Density, maximum zone-centre phonon frequency without LO shift and elastic constant C44 of crystals of space group R3m that contain selenium

Each of the 13 crystals of space group R3m that contain selenium in the table was calculated with Stillinger-Weber in LAMMPS, and the columns give the density, maximum zone-centre phonon frequency without LO shift and elastic constant C44 that came out.

<table>
<tr><th>crystal</th><th>density (g/cm³)</th><th>max. phonon at Γ, no LO shift (cm⁻¹)</th><th>C44 (GPa)</th></tr>
<tr><td>Zn7Se2S5</td><td>4.453</td><td>466</td><td>25.5</td></tr>
<tr><td>Zn4HgSeS4</td><td>5.177</td><td>458</td><td>25.4</td></tr>
<tr><td>Zn4CdSe3S2</td><td>4.955</td><td>434</td><td>32.4</td></tr>
<tr><td>Cd7Se2S5</td><td>5.115</td><td>377</td><td>35.6</td></tr>
<tr><td>Cd3Hg2Se3S2</td><td>6.478</td><td>361</td><td>25.6</td></tr>
<tr><td>Hg7Se2S5</td><td>7.876</td><td>345</td><td>20.2</td></tr>
<tr><td>Cd4Te2SeS</td><td>5.658</td><td>343</td><td>23.7</td></tr>
<tr><td>Zn5Cd2Se7</td><td>5.440</td><td>329</td><td>24.1</td></tr>
<tr><td>ZnHg4Te4Se</td><td>7.707</td><td>265</td><td>13.8</td></tr>
<tr><td>Cd2TeSe</td><td>5.830</td><td>242</td><td>22.5</td></tr>
<tr><td>CdHg6Te4Se3</td><td>7.825</td><td>207</td><td>15.0</td></tr>
<tr><td>Hg4Te3Se</td><td>8.138</td><td>202</td><td>13.7</td></tr>
<tr><td>CdHg4Te4Se</td><td>7.664</td><td>201</td><td>14.5</td></tr>
</table>

- If you compare two crystals from the table, the one with the higher elastic constant C44 usually has the lower density.
- The tendency does not hold for Cd3Hg2Se3S2 and Zn5Cd2Se7. The elastic constant C44 of Cd3Hg2Se3S2 is higher, 25.6 GPa compared with 24.1 GPa, but its density, 6.478 g/cm³, is higher than that of Zn5Cd2Se7, 5.440 g/cm³.
- In the elastic constant C44 column the two ends are Cd7Se2S5 and Hg4Te3Se: Cd7Se2S5 has the highest elastic constant C44 with 35.6 GPa, and Hg4Te3Se the lowest elastic constant C44 with 13.7 GPa.